## Crystals that contain copper and their density of states near the Fermi level and Fermi velocity

I ran r2SCAN calculations in VASP for 11 crystals that contain copper. The table gives their density of states near the Fermi level and Fermi velocity. The structures were not relaxed with the method used here. That step was done with PBE. The mean atomic mass is not a result of the calculations. It follows from the formula.

| crystal | structure | DOS within 0.2 eV of the Fermi level (states/eV per atom) | mean Fermi velocity (×10⁵ m/s) | mean atomic mass (u) |
|---|---|---|---|---|
| MgCuO2 | P-6m2 | 0.449 | 2.9 | 29.96 |
| CuS | P4_2/mmc | 0.393 | 6.2 | 47.80 |
| TiAlCoCu | P4mm | 0.656 | 2.9 | 49.33 |
| MgCu2 | I4/mmm | 0.300 | 11.0 | 50.47 |
| TiCdNiCu | P4mm | 0.427 | 4.5 | 70.63 |
| NiCuMo | P3m1 | 1.097 | 3.9 | 72.73 |
| CuRh | R-3m | 1.325 | 3.5 | 83.23 |
| CuBiS2 | P4/mmm | 0.304 | 3.1 | 84.16 |
| Cu2AgPb | F-43m | 0.230 | 11.1 | 110.54 |
| CuPt | R-3m | 0.395 | 8.0 | 129.31 |
| CuPt3 | Pmmm | 1.298 | 2.8 | 162.20 |

Crystals with a higher Fermi velocity mostly have a lower density of states near the Fermi level. It is a tendency, not a strict rule. Compare TiCdNiCu with CuBiS2. TiCdNiCu has the higher Fermi velocity of the two, 4.5 ×10⁵ m/s against 3.1 ×10⁵ m/s. Its density of states near the Fermi level is still higher, 0.427 states/eV per atom against 0.304 states/eV per atom.

A further case is CuRh next to MgCuO2. The Fermi velocity is 3.5 ×10⁵ m/s for CuRh and 2.9 ×10⁵ m/s for MgCuO2, which makes it higher for CuRh. The density of states near the Fermi level of CuRh, at 1.325 states/eV per atom, is still higher than that of MgCuO2, at 0.449 states/eV per atom. Cu2AgPb comes out with the highest Fermi velocity, 11.1 ×10⁵ m/s. At the other end is CuPt3, with 2.8 ×10⁵ m/s.